Here we present net spin moment per atom and degree of spin polarisation near the Fermi level for 9 crystals of two elements, all calculated with WC in FLEUR. The geometries used here come from earlier relaxations with PBEsol.

```
crystal	structure	net moment per atom (μB)	degree of spin polarisation (%)
CoW	R-3m	0.2	8.3
VO2	rutile	0.3	83.7
Ni7Pd	C2/m	0.6	78.8
Mn3Ga	Fm-3m	0.7	27.2
CoNi3	R-3m	0.9	72.7
CoNi3	P6_3/mmc	0.9	78.3
CoNi	P4/mmm	1.1	71.8
Co3Pd	Cu3Au type	1.4	72.9
Co7Cu	C2/m	1.4	71.9
```

In this table, the net spin moment per atom and the degree of spin polarisation near the Fermi level show no clear relation. VO2 shows the highest degree of spin polarisation near the Fermi level in the table, at 83.7 %, while CoW shows the lowest, at 8.3 %. For the 4 crystals that contain nickel, the degree of spin polarisation near the Fermi level averages 75.4 %. The other crystals average 52.8 %.